**Calculated band gap and lattice parameter c of crystals of space group R3c**

This table gives band gap and lattice parameter c for 6 crystals of space group R3c. Calculations done in SIESTA 5.4.2 at the PBE+D3 level.

| crystal | band gap (eV) | c (Å) |
|---|---|---|
| AlGaO3 | 3.57 | 13.24 |
| Ag3AsO3 | 1.89 | 10.56 |
| Ag3BiO3 | 1.46 | 9.35 |
| Ag3SbO3 | 1.82 | 11.00 |
| SnPbO3 | 1.24 | 14.33 |
| Ag3PO3 | 1.31 | 10.21 |

No clear link between lattice parameter c and band gap in this table. For lattice parameter c, SnPbO3 is at the top with 14.33 Å and Ag3BiO3 at the bottom with 9.35 Å.